Results for crystals that contain ruthenium: densities of states near the Fermi level

The table below lists the densities of states near the Fermi level I have calculated so far for 15 crystals that contain ruthenium, using PBEsol in FLEUR. The column of mean atomic mass is derived from the formula of each crystal rather than calculated.

```
crystal     structure  DOS within 0.2 eV of the Fermi level (states/eV per atom)  mean atomic mass (u)
VCo4Ru5        P4/mmm                                                      1.350                 79.20
Ta2CoRu        P4/mmm                                                      1.124                130.48
Ru3Mo5           C2/m                                                      1.006                 97.87
RuMo             R-3m                                                      1.004                 98.51
V4Ru4N           Imm2                                                      0.881                 69.12
Y2NiRu3          R-3m                                                      0.710                 89.95
RuMoN2       P6_3/mmc                                                      0.697                 56.26
TiTa3Ru2       P4/mmm                                                      0.696                132.14
FeRu2Sn       Heusler                                                      0.642                 94.17
RuO2           rutile                                                      0.558                 44.36
CoRuSi2        P4/mmm                                                      0.457                 54.04
LiAl2Ru       Heusler                                                      0.382                 40.49
CoPtRu2Si4         Pm                                                      0.293                 71.06
Ru2B3        P6_3/mmc                                                      0.204                 46.91
Al3Cu2Ru       P4/mmm                                                      0.200                 51.52
```

Of the crystals in the table, VCo4Ru5 has the highest density of states near the Fermi level (1.350 states/eV per atom) and Al3Cu2Ru the lowest density of states near the Fermi level (0.200 states/eV per atom). I see a general tendency for a higher mean atomic mass to go with a higher density of states near the Fermi level. I note an exception in TiTa3Ru2 compared with VCo4Ru5: its mean atomic mass is higher (132.14 u versus 79.20 u), while its density of states near the Fermi level is lower (0.696 states/eV per atom versus 1.350 states/eV per atom).